Calculated distance to the site's neighbours, substitution energy, change in volume per atom and maximum gap near the Fermi level of germanium-doped crystals

Below are calculated distance to the site's neighbours, substitution energy, change in volume per atom and maximum gap near the Fermi level for 11 germanium-doped crystals. The values come from PBEsol calculations run in VASP.

```
crystal     crystal structure                                                             defect  mean distance to neighbours (Å)  substitution energy (eV)  change in volume (%)  max. gap near the Fermi level (eV)
AlGa2In3N6               P3m1                                         Ge-doped, cell of 36 atoms                            1.874                     -0.62                  -1.7                               0.322
TiO2                    Fd-3m                                         Ge-doped, cell of 24 atoms                            1.741                      4.09                  -1.7                               3.429
AlGa3In2N6                 Cm                                         Ge-doped, cell of 36 atoms                            1.907                      0.26                  -1.1                               1.151
AlBN2                   P-4m2  Ge-doped, −1% biaxial strain in the (001) plane, cell of 32 atoms                            1.843                      4.26                   0.0                               3.036
SiO2                     C2/c                                         Ge-doped, cell of 36 atoms                            1.731                      3.74                   0.2                               5.287
Al4Sb3P                  Pmm2  Ge-doped, +2% biaxial strain in the (001) plane, cell of 32 atoms                            2.503                      1.33                   0.4                               0.528
Sr4As2O                I4/mmm                                         Ge-doped, cell of 35 atoms                            3.360                      2.15                   0.5                               0.637
Al2O3                    R-3c                                         Ge-doped, cell of 40 atoms                            2.059                      6.13                   2.1                               3.565
AlGa2N3                Cmc2_1                                         Ge-doped, cell of 24 atoms                            1.924                      4.20                   2.1                               2.153
MgZnAl4O8               F-43m                                         Ge-doped, cell of 28 atoms                            2.057                      5.70                   2.8                               2.978
Zr3Si3N8                   R3                                         Ge-doped, cell of 28 atoms                            2.376                      6.43                   5.0                               0.539
```

Across the table, substitution energy and change in volume per atom largely rise together. Compare Ge-doped TiO2 and Ge-doped Al4Sb3P: substitution energy 4.09 eV and 1.33 eV, change in volume per atom -1.7 % and 0.4 %. Despite the higher substitution energy, Ge-doped TiO2 has the smaller change in volume per atom. Likewise, Ge-doped AlBN2 has a higher substitution energy than Ge-doped Sr4As2O (4.26 eV vs. 2.15 eV) but the smaller change in volume per atom of the two (0.0 % vs. 0.5 %). The mean substitution energy is 1.28 eV for the 3 crystals that contain gallium and 4.23 eV for all others. Ge-doped Zr3Si3N8 marks the upper end of the substitution energy range with 6.43 eV, and Ge-doped AlGa2In3N6 the lower end with -0.62 eV.

Neutral defects only. The reference for exchanged atoms is the pure elements.